# A table of crystals that contain silicon with band gap and maximum zone-centre phonon frequency without LO shift

This table lists 6 crystals that contain silicon. For each one it gives the band gap and maximum zone-centre phonon frequency without LO shift. All values were calculated with PBEsol in Quantum ESPRESSO 7.5.

```
crystal	structure	band gap (eV)	max. phonon at Γ, no LO shift (cm⁻¹)
TiSi3C4	Amm2	1.39	806
Si2C3	I-4m2	1.00	1011
Si2Ge	C2/m	0.44	498
ScNbSi2	Pmn2_1	0.00	431
TiSi2	fluorite	0.00	310
CoRuSi2	P4/mmm	0.00	468
```

Now compare the maximum zone-centre phonon frequency without LO shift with the band gap. A higher maximum zone-centre phonon frequency without LO shift mostly comes with a larger band gap. The trend isn't perfect. Compare Si2C3 with TiSi3C4. Maximum zone-centre phonon frequency without LO shift: 1011 cm⁻¹ and 806 cm⁻¹. Band gap: 1.00 eV and 1.39 eV. So Si2C3 has the higher maximum zone-centre phonon frequency without LO shift, but its band gap is smaller.